## Crystals of space group Fm-3m with their calculated longitudinal speed of sound and transverse speed of sound

The longitudinal speed of sound and transverse speed of sound of 10 crystals of space group Fm-3m are collected here. Each value is the result of a calculation with MACE-MPA-0 in MACE.

| crystal | longitudinal speed of sound (km/s) | transverse speed of sound (km/s) |
|---|---|---|
| Sc7ZrN8 | 9.572 | 6.005 |
| Sr2TiGeO6 | 7.561 | 4.489 |
| FeRu7 | 6.702 | 3.912 |
| BaCaSn2O6 | 6.525 | 3.761 |
| Cr6Cu2CN | 6.837 | 3.698 |
| Fe8CN | 6.955 | 3.632 |
| TaCo6W | 5.709 | 3.200 |
| Ba2TaSnO6 | 4.900 | 2.928 |
| Sr2CuTeO6 | 5.468 | 2.771 |
| Sr6SnPbO2 | 4.175 | 2.564 |

At one end of the transverse speed of sound column stands Sc7ZrN8 with 6.005 km/s. At the other end stands Sr6SnPbO2 with 2.564 km/s. As a rule here, the longitudinal speed of sound is higher in crystals whose transverse speed of sound is higher. FeRu7 and Fe8CN go against this. Although FeRu7 has the higher transverse speed of sound of the two (3.912 km/s and 3.632 km/s), its longitudinal speed of sound of 6.702 km/s is lower than the 6.955 km/s of Fe8CN.